For 14 crystals of space group Amm2, the formation energy, density and band gap given here were calculated with WC, using GPAW 26.7.0.

| crystal | formation energy (eV/atom) | density (g/cm³) | band gap (eV) |
|---|---|---|---|
| Ba3CdO4 | -2.11 | 6.15 | 0.2 |
| BaTiSe3 | -1.46 | 5.55 | 0.0 |
| Zr2HfTiN2 | -1.36 | 8.23 | 0.0 |
| Zr2TiTaN2 | -1.29 | 8.58 | 0.0 |
| Mg2ZnCdSeS3 | -1.01 | 3.63 | 1.5 |
| Mg2Cd2SeS3 | -1.00 | 3.81 | 1.6 |
| Al4AsP3 | -0.56 | 2.72 | 1.2 |
| Al4As3P | -0.49 | 3.39 | 1.2 |
| ZrMoSi3Ge | -0.40 | 6.28 | 0.0 |
| WMoSi3Ge | -0.37 | 8.75 | 0.0 |
| Ga4As3P | -0.32 | 4.96 | 0.6 |
| In4AsP3 | -0.21 | 5.02 | 0.3 |
| TiSi3C4 | -0.12 | 3.39 | 1.4 |
| HfSi3C4 | -0.04 | 5.50 | 0.9 |

Where the density is higher, the band gap is mostly smaller. Mg2Cd2SeS3 goes against this trend. Its density is higher than that of Al4AsP3, 3.81 g/cm³ against 2.72 g/cm³. Yet its band gap is larger, 1.6 eV against 1.2 eV.